We start with a table of 10 crystals of two elements. Its columns show the elastic constant C33 and Drude plasma energy, each calculated with the unnamed code at the PBEsol level.

```
crystal	structure	C33 (GPa)	Drude plasma energy (eV)
PtTe2	CdI2 type	66	4.7
Ti3Ni2	P-3m1	183	3.3
AgPd3	I4/mmm	219	5.0
InMo3	P4/mmm	220	3.6
Hf2C	CdI2 type	273	3.8
CuRu3	P4/mmm	345	7.1
CuRh3	P-6m2	415	6.3
LiPt5	P6/mmm	427	5.1
W3Mo	P4/mmm	535	7.7
PtRu5	P-6m2	606	7.2
```

- The Drude plasma energy ranges from 3.3 eV for Ti3Ni2 up to 7.7 eV for W3Mo.
- As a rule, crystals with a higher Drude plasma energy also have a higher elastic constant C33, though there are exceptions.
- Compare PtTe2 with InMo3. Although PtTe2 has the higher Drude plasma energy of the two (4.7 eV and 3.6 eV), its elastic constant C33 of 66 GPa is lower than the 220 GPa of InMo3.
- Comparing AgPd3 with Hf2C gives another counter-example. Of the two, AgPd3 has the higher Drude plasma energy, 5.0 eV rather than 3.8 eV, and yet the elastic constant C33 of AgPd3, 219 GPa, is lower than the 273 GPa found for Hf2C.
- Compare CuRu3 with PtRu5. Their Drude plasma energy is almost identical, at 7.1 eV and 7.2 eV, yet the elastic constant C33 is 345 GPa for CuRu3 and 606 GPa for PtRu5.